**Results for crystals that contain iridium: maximum zone-centre phonon frequency without LO shift, shear modulus, minimum optical phonon frequency and elastic constant C13**

Below are 8 crystals that contain iridium with their maximum zone-centre phonon frequency without LO shift, shear modulus, minimum optical phonon frequency and elastic constant C13, each calculated in UPET 0.3.1 using PET-OMAD-S.

\begin{tabular}{lrrrrr}
\hline
crystal & structure & max. phonon at Γ, no LO shift (cm⁻¹) & shear modulus (GPa) & min. optical phonon at Γ (cm⁻¹) & C13 (GPa) \\
\hline
TaIr & P4/mmm & 183.2 & 107.25 & 132.0 & 204.8 \\
Ag6RhIr & P-6m2 & 209.5 & 50.42 & 80.2 & 96.6 \\
NbIr6Mo & P-6m2 & 242.2 & 178.67 & 100.2 & 199.0 \\
Ir3Si2 & P-3m1 & 384.2 & 95.96 & 134.5 & 192.4 \\
Co3IrSi4 & R3 & 432.2 & 98.76 & 134.3 & 163.4 \\
GaIr2Sn & P-6m2 & 192.8 & 38.86 & 114.3 & 149.1 \\
PdIrO2 & R-3m & 660.5 & 49.39 & 123.2 & 188.8 \\
GaIr2Pb & P-6m2 & 182.5 & 33.09 & 102.1 & 137.3 \\
\hline
\end{tabular}

Sorting by elastic constant C13 roughly sorts by shear modulus too: the higher the elastic constant C13, the higher the shear modulus, on the whole. Compare GaIr2Sn with Ag6RhIr: the elastic constant C13 of GaIr2Sn is higher at 149.1 GPa (against 96.6 GPa), but its shear modulus of 38.86 GPa is lower than the 50.42 GPa of Ag6RhIr. Of all entries, GaIr2Pb shows the lowest shear modulus, 33.09 GPa, and NbIr6Mo the highest shear modulus, 178.67 GPa.